UPET was used with PET-OMat-S to calculate the mean nearest-neighbour distance and formation energy of the 13 crystals that contain palladium tabulated below.

```
crystal,mean nearest-neighbour distance (Å),formation energy (eV/atom)
Lu2Ga8Pd (P4/mmm),2.79,-0.48
Zn4AuPd2Pt (Pmmm),2.69,-0.48
Ni3Pd2 (C2/m),2.54,0.03
CoPdSiGe (Pmn2_1),2.38,-0.37
NiPd2RuSi4 (Pm),2.39,-0.54
Fe2CoPdB4 (Pm),1.97,-0.22
Ni7PdSi8 (Cm),2.30,-0.47
Mn2Pd (P-3m1),2.68,0.06
PdPt5Si5Ge (Pm),2.45,-0.54
Co6CuPd (Pmm2),2.47,0.05
Fe2Pd (CdI2 type),2.60,0.07
Cu5Pd4Sn3 (P3m1),2.70,-0.25
CuPdSn8 (C222),2.81,-0.12
```

Of the crystals in the table, 4 contain silicon. Their mean formation energy is -0.48 eV/atom, whereas the others average -0.15 eV/atom. Within this table, formation energy and mean nearest-neighbour distance show no clear relationship.